**Calculated gap between filled and empty levels and maximum atomic spin moment of point defects in crystals that contain scandium**

10 point defects in crystals that contain scandium listed. Their gap between filled and empty levels and maximum atomic spin moment were calculated with HSE06, run in VASP. Geometry came from an earlier relaxation with PBEsol, not with the method used here.

```
crystal	crystal structure	defect	gap between filled and empty levels (eV)	max. spin moment of an atom (μB)
ScAlCdO4	R3m	Cd-on-Sc antisite, cell of 28 atoms	0.22	0.2
ScGaInN3	P3m1	Zn-doped, cell of 24 atoms	0.00	0.2
ScAlGa2N4	Pm	Pb-doped, cell of 32 atoms	0.79	0.2
ScAl3N4	Pm	6.25% Si	1.07	0.2
LuSc2F9	Cmmm	Lu interstitial, cell of 25 atoms	1.51	0.3
YScInN3	P3m1	Sc vacancy, cell of 23 atoms	0.00	0.4
YScNb2O8	P2	Y-on-Nb antisite (6-fold site), cell of 24 atoms	0.60	0.4
ScInN2	P2/m	In vacancy (site 1 of 2), cell of 23 atoms	0.00	0.4
Sc3In2N5	C2/m	Ti-doped, cell of 30 atoms	0.53	0.8
YScTa2O8	P2	W-doped, cell of 24 atoms	1.63	0.8
```

Average gap between filled and empty levels: 0.13 eV over the 4 crystals that contain indium, 0.97 eV over all others. Gap between filled and empty levels and maximum atomic spin moment do not follow each other here in any clear way.